For 8 crystals of space group P3m1 that contain sulfur, the band gap, density of states near the Fermi level and volume per atom were calculated with r2SCAN+rVV10 in VASP. The values are given below.

```
crystal,band gap (eV),DOS within 0.2 eV of the Fermi level (states/eV per atom),volume per atom (Å³)
Hf2TeSeS2,0.000,0.111,25.26
WSnS4,0.000,0.217,20.65
ReSnSe2S2,0.000,0.352,21.65
TaMoSeS3,0.000,0.390,19.47
NbWSeS3,0.000,0.442,19.49
ReMoTe3S,0.000,0.457,23.82
ReWSe2S2,0.000,0.594,19.15
Re2SeS3,0.000,0.939,18.47
```

As a rule, the density of states near the Fermi level falls as the volume per atom rises in this table. Against the tendency, the density of states near the Fermi level of ReMoTe3S is higher than that of WSnS4 (0.457 states/eV per atom against 0.217 states/eV per atom), although ReMoTe3S has the larger volume per atom (23.82 Å³ against 20.65 Å³).